For 8 crystals of space group P-1 I computed the band gaps using r2SCAN as implemented in VASP 6.6.1. The values are collected below. The crystal structures were relaxed beforehand with PBE+D3(BJ), not with the method used here. The mean atomic mass is not a result of the calculations. It follows directly from the formula.

<table>
<tr><th>crystal</th><th>band gap (eV)</th><th>mean atomic mass (u)</th></tr>
<tr><td>ZrHfCl8</td><td>4.0</td><td>55.33</td></tr>
<tr><td>Mg2BrCl3</td><td>5.9</td><td>39.14</td></tr>
<tr><td>InSbTe3</td><td>0.0</td><td>123.88</td></tr>
<tr><td>LiAgAu2Cl8</td><td>0.8</td><td>66.03</td></tr>
<tr><td>In4P3Cl3</td><td>0.0</td><td>65.86</td></tr>
<tr><td>LiAgAu2I8</td><td>0.2</td><td>127.00</td></tr>
<tr><td>LiAgAu2Br8</td><td>0.4</td><td>95.67</td></tr>
<tr><td>AlInAg2Cl8</td><td>2.3</td><td>53.43</td></tr>
</table>

Where the band gap is larger, the mean atomic mass tends to be lower, with some exceptions. Compare LiAgAu2Br8 with In4P3Cl3: the first has the larger band gap (0.4 eV against 0.0 eV) and still the higher mean atomic mass (95.67 u against 65.86 u). The series LiAgAu2Cl8 0.8 eV, LiAgAu2Br8 0.4 eV, LiAgAu2I8 0.2 eV shows the band gap falling with each heavier element of the group.